Here are 9 films that contain tellurium, each with its minimum direct gap, ionisation energy and electron affinity. The numbers come from calculations with HSE06, run in VASP. The atomic positions and cells come from an earlier relaxation with LDA.

<table>
<tr><th>crystal</th><th>crystal structure</th><th>film</th><th>minimum direct gap (eV)</th><th>ionisation energy (eV)</th><th>electron affinity (eV)</th></tr>
<tr><td>Sb4Te3S3(010)</td><td>C2/m</td><td>8.1 Å</td><td>1.3</td><td>5.2</td><td>3.889</td></tr>
<tr><td>Ge2SnTe2Se(11-20)</td><td>P3m1</td><td>4.1 Å</td><td>1.2</td><td>4.9</td><td>3.774</td></tr>
<tr><td>HgZnTe2(11-20)</td><td>R3m</td><td>8.8 Å</td><td>1.9</td><td>5.5</td><td>3.588</td></tr>
<tr><td>Cd3Te2Se(11-20)</td><td>P3m1</td><td>8.9 Å</td><td>2.3</td><td>5.9</td><td>3.576</td></tr>
<tr><td>InCuTe2(110)</td><td>I-42d</td><td>8.7 Å</td><td>1.6</td><td>5.1</td><td>3.569</td></tr>
<tr><td>CdTe(110)</td><td>zinc blende</td><td>6.8 Å</td><td>2.4</td><td>5.7</td><td>3.392</td></tr>
<tr><td>Zn5Be15Te2S18(11-20)</td><td>–</td><td>9 Å, Te at the surface</td><td>3.6</td><td>6.6</td><td>3.263</td></tr>
<tr><td>Y2Ni2SiTe(11-20)</td><td>R3m</td><td>8.6 Å</td><td>0.5</td><td>3.2</td><td>2.800</td></tr>
<tr><td>ZnTe(110)</td><td>zinc blende</td><td>4.2 Å</td><td>3.3</td><td>5.8</td><td>2.460</td></tr>
</table>

At the top of the minimum direct gap scale sits Zn5Be15Te2S18(11-20), with 3.6 eV. At the bottom sits Y2Ni2SiTe(11-20), with 0.5 eV. Crystals with a larger minimum direct gap tend to have a higher ionisation energy as well. InCuTe2(110) and Sb4Te3S3(010) break the pattern. The minimum direct gap of InCuTe2(110), 1.6 eV, is larger than the 1.3 eV of Sb4Te3S3(010). Even so, its ionisation energy is lower: 5.1 eV against 5.2 eV. Crystals that contain zinc number 3 here. They have a mean minimum direct gap of 2.9 eV, while the others have one of 1.6 eV.